### Computed change in volume per atom and distance to the site's neighbours for sodium-doped crystals

Let me start with what is in the table: 12 sodium-doped crystals and their change in volume per atom and distance to the site's neighbours, each value from a SevenNet 0.13.0 calculation with SevenNet-0.

| crystal | crystal structure | defect | change in volume (%) | mean distance to neighbours (Å) |
|---|---|---|---|---|
| Sn3Te2S | P-3m1 | Na-doped, cell of 24 atoms | −0.6 | 3.171 |
| CaSi2 | R-3m | Na-doped, cell of 24 atoms | 0.2 | 3.096 |
| SrS | rock salt | Na-doped, cell of 32 atoms | −0.2 | 3.067 |
| CaB2S4 | Cccm | Na-doped, cell of 42 atoms | 1.2 | 3.041 |
| K2CaC2O6 | R-3m | Na-doped, cell of 44 atoms | −0.5 | 2.970 |
| InP | wurtzite | Na-doped, cell of 36 atoms | 1.2 | 2.704 |
| CaTiSiO5 | C2/c | Na-doped, cell of 32 atoms | 0.9 | 2.539 |
| ZrO2 | P2_1/c | Na-doped, cell of 24 atoms | 2.8 | 2.418 |
| Li2TaNbO6 | R3 | Na-doped, cell of 40 atoms | 1.9 | 2.336 |
| Mg2InSbN4 | Pmn2_1 | Na-doped, cell of 64 atoms | 1.0 | 2.335 |
| Ta2O5 | C2/c | Na-doped, cell of 28 atoms | 5.9 | 2.304 |
| GeO2 | P4_2/mnm | Na-doped, cell of 48 atoms | 3.3 | 2.154 |

There's a trend here: go to a larger distance to the site's neighbours and the change in volume per atom tends to be smaller. One exception is Na-doped CaB2S4 against Na-doped CaTiSiO5: Na-doped CaB2S4 has the larger distance to the site's neighbours (3.041 Å against 2.539 Å), yet its change in volume per atom is larger, 1.2 % against 0.9 %. Similar distance to the site's neighbours doesn't mean similar change in volume per atom, as Na-doped Li2TaNbO6 (2.336 Å) and Na-doped Ta2O5 (2.304 Å) show with a change in volume per atom of 1.9 % and 5.9 % respectively. If we take just the 3 crystals that contain sulfur, their distance to the site's neighbours averages 3.093 Å, against 2.540 Å for the other crystals. Nothing in the table has a distance to the site's neighbours above that of Na-doped Sn3Te2S, 3.171 Å, or below that of Na-doped GeO2, 2.154 Å.